What follows are the calculated densities of states near the Fermi level of 16 crystals that contain hafnium. The method was PBE, and the program was CP2K. A separate method, PBEsol, was used to relax the structures first. No calculation was needed for the mean atomic mass. The chemical formula fixes it.

\begin{tabular}{lrrr}
\hline
crystal & structure & DOS within 0.2 eV of the Fermi level (states/eV per atom) & mean atomic mass (u) \\
\hline
HfTi3N4 & C2/m & 0.404 & 47.3 \\
HfTiV2N4 & P2/m & 0.513 & 48.0 \\
SrCaHfIrO6 & I-4 & 0.406 & 59.4 \\
ZrHfTiN3 & Imm2 & 0.373 & 59.9 \\
ZrHfCo4Si4 & Cmmm & 0.496 & 61.8 \\
Zr2HfNbN4 & Cmmm & 0.359 & 63.7 \\
Zr2HfTiSi4 & Pm & 0.264 & 65.1 \\
HfNbB2 & Pmn2\_1 & 0.341 & 73.3 \\
ZrHfN2 & P4/mmm & 0.307 & 74.4 \\
HfTa2Nb2N5 & I4mm & 0.351 & 79.6 \\
ZrHfSi2 & Pmn2\_1 & 0.243 & 81.5 \\
Hf4TiC5 & R-3m & 0.144 & 82.2 \\
HfWGeC & R3m & 0.378 & 111.7 \\
HfNbMo2 & P2/m & 1.039 & 115.8 \\
HfRh3 & Cu3Au type & 0.834 & 121.8 \\
HfPtGe2 & Pmn2\_1 & 0.358 & 129.7 \\
\hline
\end{tabular}

There is no clear link between the mean atomic mass and the density of states near the Fermi level in these crystals. The density of states near the Fermi level is highest for HfNbMo2 (1.039 states/eV per atom) and lowest for Hf4TiC5 (0.144 states/eV per atom).